**Table of crystals that contain antimony with their computed Fermi velocity and mean nearest-neighbour distance**

The table below lists 7 crystals that contain antimony with their Fermi velocity and mean nearest-neighbour distance. All of these values come from LDA calculations run in SIESTA 5.4.2.

```
crystal,mean Fermi velocity (×10⁵ m/s),mean nearest-neighbour distance (Å)
NbCoSb (half-Heusler),2.226,2.5471
VGe2Sb (R3m),2.485,2.5663
Cu2AuSb (F-43m),5.494,2.7511
Cu3Sb (Fm-3m),6.716,2.6329
AuSbTe2 (R3m),8.780,2.8659
In3Sb (Pmm2),8.885,3.1555
InSb (rock salt),10.025,3.0001
```

The mean nearest-neighbour distance is largest for In3Sb (3.1555 Å) and smallest for NbCoSb (2.5471 Å). As a rough pattern, crystals with a higher Fermi velocity also tend to have a larger mean nearest-neighbour distance, though not every pair follows it. Not every pair fits. For Cu3Sb the Fermi velocity is 6.716 ×10⁵ m/s and for Cu2AuSb it is 5.494 ×10⁵ m/s, so Cu3Sb is ahead there. Its mean nearest-neighbour distance, however, is smaller: 2.6329 Å for Cu3Sb, 2.7511 Å for Cu2AuSb.